Table of Sommerfeld coefficients for crystals of space group R32

The table below lists the Sommerfeld coefficients of 13 crystals of space group R32, which I calculated with PBEsol+DMFT in w2dynamics 1.1.5 on the bands of Quantum ESPRESSO 7.5. I took the geometries from a prior relaxation with r2SCAN. The DMFT results are for the paramagnetic state at 600 K. The mean atomic mass in the table is not a result of the calculations but follows directly from the chemical formula.

| crystal | Sommerfeld coefficient γ (mJ/(K²·mol of atoms)) | mean atomic mass (u) |
|---|---|---|
| Ta2VN3 | 0.105 | 75.8 |
| TaV2N3 | 0.188 | 54.1 |
| Al5Mo | 0.671 | 38.5 |
| Mo3PC2 | 0.748 | 57.1 |
| Pd3Se2 | 1.022 | 95.4 |
| InPd5 | 1.110 | 107.8 |
| TaMo2N3 | 1.447 | 69.1 |
| VW2N3 | 1.542 | 76.8 |
| VMo2N3 | 1.565 | 47.5 |
| Ba6Ni5S15 | 1.838 | 61.5 |
| TiAl5 | 2.093 | 30.5 |
| Al2Ru3Mo3 | 2.233 | 80.6 |
| Nb3Al2Mo3 | 2.650 | 77.6 |

The Sommerfeld coefficient and the mean atomic mass do not appear to be related in any clear way here. Of the crystals in the table, Nb3Al2Mo3 has the largest Sommerfeld coefficient (2.650 mJ/(K²·mol of atoms)) and Ta2VN3 the smallest (0.105 mJ/(K²·mol of atoms)).